Calculated band gap and entropy at 298 K for crystals that contain germanium

For 8 crystals that contain germanium I computed the band gap and entropy at 298 K with r2SCAN in VASP, and the results are collected in the table below. The mean atomic mass column comes straight from the chemical formula rather than from the calculations.

```
crystal            band gap (eV)  entropy at 298 K (J/(K·mol of atoms))  mean atomic mass (u)
Si3GeO8 (Pmmm)              4.87                                    9.3                    24
Si2GeSnO8 (Cmmm)            3.40                                   11.8                    31
SiGe3C4 (P-43m)             2.05                                   12.5                    37
Si3GeC4 (P-43m)             1.96                                    9.5                    26
Si3Ge (Fmm2)                0.33                                   22.3                    39
Ni4Si5Ge3 (P-43m)           0.00                                   25.6                    49
NiGe2 (fluorite)            0.00                                   33.0                    68
Ni2SiGe3 (Pn-3m)            0.00                                   30.0                    61
```

The ranking by entropy at 298 K and the ranking by mean atomic mass are identical here. For the 3 crystals that contain nickel, the mean entropy at 298 K is 29.5 J/(K·mol of atoms). The rest of the table averages 13.1 J/(K·mol of atoms).